We report calculated net spin moment per atom, mean nearest-neighbour distance and density for 6 crystals of space group P-6m2. Calculations used PBE in GPAW.

```
crystal     net moment per atom (μB)  mean nearest-neighbour distance (Å)  density (g/cm³)
Mn2TeS                         0.000                                 2.64            5.731
Mn2TeSe                        0.000                                 2.73            6.224
Mn2TeO                         0.000                                 2.46            6.370
YMn6Ge4Sn2                     0.922                                 2.65            7.694
FeCo2                          1.893                                 2.49            8.546
Co6RuW                         0.506                                 2.50           11.512
```

A larger net spin moment per atom is mostly accompanied by a higher density. Compared with Co6RuW, YMn6Ge4Sn2 has a larger net spin moment per atom (0.922 μB against 0.506 μB), while its density is lower (7.694 g/cm³ against 11.512 g/cm³).